Calculated values of the volume per atom and density are presented for 8 crystals of space group I4/mmm that contain platinum. The calculations were carried out with the unnamed plane-wave code at the r2SCAN level. Values of the mean atomic mass are derived from the formula rather than from the calculations.

| crystal | volume per atom (Å³) | mean atomic mass (u) | density (g/cm³) |
|---|---|---|---|
| Au3Pt | 16.915 | 196 | 19.3 |
| Pt2Ge | 16.605 | 154 | 15.4 |
| Pt2Mo | 15.474 | 162 | 17.4 |
| NbPt8 | 15.426 | 184 | 19.8 |
| Al7Pt | 15.373 | 48 | 5.2 |
| CoPt2 | 14.023 | 150 | 17.7 |
| Ni2Pt | 12.298 | 104 | 14.1 |
| NiCu2Pt | 12.243 | 95 | 12.9 |

In broad terms, the mean atomic mass tends to be higher where the volume per atom is larger. Comparing Pt2Ge with NbPt8 illustrates a departure from the trend. With a volume per atom of 16.605 Å³ against 15.426 Å³, Pt2Ge might be expected to follow the pattern, yet its mean atomic mass of 154 u is lower than the 184 u found for NbPt8. Values of the volume per atom range from 12.243 Å³ for NiCu2Pt to 16.915 Å³ for Au3Pt.